**Table of Poisson's ratio, band gap, shear modulus and longitudinal speed of sound for crystals that contain sodium**

The following table covers 11 crystals that contain sodium. The Poisson's ratio, band gap, shear modulus and longitudinal speed of sound given there were calculated in GPAW with r2SCAN+D3(BJ).

```
crystal,Poisson's ratio,band gap (eV),shear modulus (GPa),longitudinal speed of sound (km/s)
NaF (rock salt),0.234,7.3,37,6.0
Na4HF3 (Pm-3m),0.220,6.1,33,6.0
Na4H3F (Pm-3m),0.183,4.5,26,6.0
NaH (rock salt),0.155,4.5,24,6.2
Na2HF (P4/mmm),0.202,4.3,30,6.0
KNa3H4 (Pm-3m),0.175,3.5,18,5.6
KNaH2 (P4/mmm),0.186,3.0,15,5.2
KNaTe (P4/nmm),0.270,2.7,11,3.3
K3NaH4 (Pm-3m),0.194,2.7,13,4.8
NaSnP (P6_3mc),0.232,0.9,24,4.2
Na2Ag2TeSe (P4mm),0.313,0.7,17,3.3
```

Of the crystals in the table, 7 contain hydrogen. Their mean longitudinal speed of sound is 5.7 km/s, while that of the others is 4.2 km/s. The band gap and the longitudinal speed of sound tend to rise together: crystals with a larger band gap mostly show a higher longitudinal speed of sound. This does not hold for NaF and NaH. The band gap of NaF is larger, at 7.3 eV against 4.5 eV, but its longitudinal speed of sound is lower, at 6.0 km/s against 6.2 km/s.